## Computed values for point defects in crystals that contain sulfur: change in volume per atom and distance to the site's neighbours

The table below covers 12 point defects in crystals that contain sulfur. For each one it gives the change in volume per atom and distance to the site's neighbours as I computed them with SevenNet-l3i5+D3(BJ) in SevenNet.

```
crystal     crystal structure                      defect  change in volume (%)  mean distance to neighbours (Å)
SnSeS                    P3m1  Br-doped, cell of 27 atoms                  3.07                           2.9032
Y2CS                     R-3m   P-doped, cell of 28 atoms                  2.41                           2.6962
MoSnS4                  P-6m2  Bi-doped, cell of 24 atoms                  2.04                           2.6437
HfSnS4                  P-3m1  Se-doped, cell of 24 atoms                  0.86                           2.6680
W2Mo2Te3S5               P3m1  Bi-doped, cell of 36 atoms                  0.59                           3.1056
W4SeS7                     Pm                     7.14% P                  0.55                           2.4095
HfSnSeS3                 P3m1  Zr-doped, cell of 24 atoms                  0.14                           2.6236
Mo2Se3S                  P3m1   W-doped, cell of 24 atoms                 -0.03                           2.5291
PtSeS                    P3m1  Ti-doped, cell of 24 atoms                 -0.18                           2.5452
WMoTeS3                  P3m1  As-doped, cell of 24 atoms                 -0.81                           2.5655
Ga2In2Te3S               P3m1                      25% Mg                 -2.63                           2.5757
TiSnSeS3                 P3m1  Ga-doped, cell of 24 atoms                 -3.67                           2.4699
```

Crystals with a larger change in volume per atom mostly have a larger distance to the site's neighbours as well, though not in every case. I'd point to W4SeS7 with 7.14% P and Ga2In2Te3S with 25% Mg as one exception. The change in volume per atom is 0.55 % for W4SeS7 with 7.14% P and -2.63 % for Ga2In2Te3S with 25% Mg, while the distance to the site's neighbours is 2.4095 Å for W4SeS7 with 7.14% P and 2.5757 Å for Ga2In2Te3S with 25% Mg, so the distance to the site's neighbours of W4SeS7 with 7.14% P is smaller despite its larger change in volume per atom.